Below you'll find formation energy and minimum direct gap for 19 crystals that contain oxygen. These are calculated values. I used VASP with r2SCAN. Calculations like these cannot show that every crystal here can be made. Some of them are only known on paper.

\begin{tabular}{lrrr}
\hline
crystal & structure & formation energy (eV/atom) & minimum direct gap (eV) \\
\hline
MgCo2O4 & Pmmn & -1.803 & 1.419 \\
SiSn2PbO8 & P2 & -1.804 & 1.522 \\
Li3BrO & Pm-3m & -1.905 & 5.160 \\
TiSnO3 & cubic perovskite & -2.393 & 1.321 \\
ZnCdSi4O10 & Amm2 & -2.419 & 3.983 \\
HfSiGe2O8 & Cmmm & -2.538 & 3.001 \\
Ca3ZrSn2O9 & Cmmm & -2.740 & 3.831 \\
LiAlO2 & P4\_12\_12 & -3.022 & 5.544 \\
TiSiO4 & I-4 & -3.125 & 4.764 \\
BaCa3Nb2Al2O12 & I4mm & -3.237 & 1.268 \\
BaLaAlO4 & I4mm & -3.398 & 3.263 \\
ZrHf2SiO8 & P2 & -3.501 & 4.229 \\
NaLiSc2Hf4O12 & Pm & -3.590 & 4.625 \\
Sr2HfTiO6 & Amm2 & -3.596 & 3.329 \\
Hf3TiO8 & P-4m2 & -3.691 & 2.754 \\
La2ScAlO6 & Fm-3m & -3.712 & 3.670 \\
La3LuO6 & Pm & -3.745 & 4.418 \\
La2LuYO6 & P3m1 & -3.788 & 4.006 \\
Y2O3 & Pnma & -3.838 & 3.298 \\
\hline
\end{tabular}

For minimum direct gap, LiAlO2 is at the top with 5.544 eV. BaCa3Nb2Al2O12 is at the bottom with 1.268 eV. I see no clear link between minimum direct gap and formation energy in this table.

Group the crystals by whether they contain lithium. The 3 that do have a mean minimum direct gap of 5.110 eV. The others come to 3.130 eV. ZnCdSi4O10 and La2LuYO6 have nearly the same minimum direct gap, 3.983 eV and 4.006 eV. Their formation energies differ clearly: −2.419 eV/atom against −3.788 eV/atom.